For 15 crystals that contain yttrium, the table gives the Debye temperature and mean nearest-neighbour distance as calculated with CHGNet 0.3.0. The calculations were run in the chgnet package.

| crystal | elastic Debye temperature (K) | mean nearest-neighbour distance (Å) |
|---|---|---|
| YSb (rock salt) | 148.6 | 3.1078 |
| Y2AlN3 (Immm) | 523.5 | 2.2531 |
| Y3InN4 (Cmmm) | 385.3 | 2.4315 |
| YHg (CsCl type) | 110.7 | 3.2315 |
| YZn (CsCl type) | 160.8 | 3.1068 |
| YIn3 (Cu3Au type) | 97.8 | 3.2891 |
| YP (rock salt) | 279.5 | 2.8385 |
| CsYWMoO8 (P3m1) | 169.2 | 1.9681 |
| Y2Si2O7 (C2/m) | 506.4 | 1.7576 |
| YAu (CsCl type) | 102.7 | 3.1284 |
| YMg (CsCl type) | 180.7 | 3.2934 |
| YBi (rock salt) | 136.1 | 3.1742 |
| Y2ZnNiO6 (R-3) | 416.1 | 1.9733 |
| YAs (rock salt) | 187.4 | 2.9144 |
| Y2C (R-3m) | 177.8 | 2.4789 |

- The two ends of the Debye temperature column are Y2AlN3, whose value of 523.5 K is the highest, and YIn3, whose value of 97.8 K is the lowest.
- In this table, a higher Debye temperature mostly goes along with a smaller mean nearest-neighbour distance.
- CsYWMoO8 and YP are one counterexample. The Debye temperature of YP (279.5 K) is higher than that of CsYWMoO8 (169.2 K), but the mean nearest-neighbour distance of YP (2.8385 Å) is larger than that of CsYWMoO8 (1.9681 Å).
- Compare YMg and Y2C: the Debye temperature is nearly equal (180.7 K and 177.8 K), yet the mean nearest-neighbour distance differs clearly (3.2934 Å and 2.4789 Å).
- Among the crystals, 3 contain oxygen. Their mean Debye temperature is 363.9 K, compared with 207.6 K for the remaining ones.